Calculated maximum atomic spin moments are tabulated for 7 crystals of space group I-42m. Calculations were done with PBEsol in GPAW 26.7.0. The mean atomic mass is given by the chemical formula alone and was not calculated.

```
crystal	max. spin moment of an atom (μB)	mean atomic mass (u)
MnAg2SnS4	4.0	64.7
MnCu2SnS4	3.9	53.6
NaHf2FeO6	3.9	53.2
MnAu2SnS4	3.8	87.0
FeCu2SnSe4	2.9	77.2
CoCu2SiS4	1.9	42.8
CoCu2SnSe4	1.8	77.6
```

The maximum atomic spin moment and the mean atomic mass vary independently of each other in this set, as far as can be seen. No monotonic trend in maximum atomic spin moment is found down the group: MnCu2SnS4 3.9 μB, MnAg2SnS4 4.0 μB, MnAu2SnS4 3.8 μB. A mean maximum atomic spin moment of 3.9 μB is found for the 3 crystals that contain manganese, against 2.6 μB for the rest. Of all entries, MnAg2SnS4 has the largest maximum atomic spin moment (4.0 μB) and CoCu2SnSe4 the smallest (1.8 μB).